Computed distance to the site's neighbours, change in volume per atom and substitution energy for rhenium-doped crystals

Using UPET, the distance to the site's neighbours, change in volume per atom and substitution energy were calculated at the PET-OMat-S level for 10 rhenium-doped crystals, and the values are summarised in the following table.

```
crystal	crystal structure	defect	mean distance to neighbours (Å)	change in volume (%)	substitution energy (eV)
SiC	P6_3mc	Re-doped, cell of 32 atoms	1.99	1.5	4.4
In2S3	R-3c	Re-doped, cell of 30 atoms	2.41	-1.8	1.4
NbCu3Se4	P-43m	Re-doped, cell of 32 atoms	2.42	-1.6	3.2
Ge	diamond	Re-doped, cell of 32 atoms	2.43	-0.1	3.2
NbSi2	I4/mmm	Re-doped, cell of 27 atoms	2.66	-1.5	-0.2
ZrHfWMo3	R3m	Re-doped, cell of 24 atoms	2.68	-0.2	-0.5
CoWP	Pnma	Re-doped, cell of 24 atoms	2.76	-0.2	0.3
Nb3W	Pmmm	Re-doped, −0.8% biaxial strain in the (100) plane, cell of 32 atoms	2.79	-0.7	-0.8
Ta	bcc	Re-doped, cell of 32 atoms	2.80	-0.7	-0.9
Ag	fcc	Re-doped, cell of 27 atoms	2.91	-0.7	3.4
```

We find no evident correlation between the change in volume per atom and the substitution energy across these crystals. Only neutral defects are considered, and atoms are taken from or returned to the pure elements.